This table covers work function, density of states near the Fermi level and mean nearest-neighbour distance for 12 films with (100) faces. The numbers come from calculations. They were run in GPAW with PBEsol.

```
crystal,crystal structure,film,work function (eV),DOS within 0.2 eV of the Fermi level (states/eV per atom),mean nearest-neighbour distance (Å)
Ba4Sr(100),I4/m,5.4 Å,2.407,1.883,4.27
YAlSi(100),Cmcm,6.0 Å,3.489,0.464,2.69
HfSi2(100),Fddd,5.0 Å,3.723,0.443,2.51
TaNb(100),–,"10 Å, Nb at the surface",3.725,0.901,2.76
TiVSi2(100),Immm,3.4 Å,3.751,0.970,2.50
TiGeSb(100),–,"7 Å, Sb at the surface",4.237,0.750,2.68
ZrGa3(100),I4/mmm,7.7 Å,4.240,0.667,2.73
Al4CuAu(100),I422,6.2 Å,4.478,0.469,2.48
HfNi2Si2(100),I4/mmm,3.7 Å,4.484,0.604,2.32
TaMnGe4(100),C2/m,4.1 Å,4.585,0.798,2.61
HfCo2Si2(100),I4/mmm,7.4 Å,4.673,0.973,2.32
NiGe(100),Pnma,10.6 Å,4.691,0.448,2.34
```

The mean nearest-neighbour distance and the work function tend to move in opposite directions. A larger mean nearest-neighbour distance usually comes with a smaller work function. ZrGa3(100) and HfSi2(100) break this trend. ZrGa3(100) has the larger mean nearest-neighbour distance of the two, 2.73 Å against 2.51 Å. Yet its work function is larger: 4.240 eV against 3.723 eV.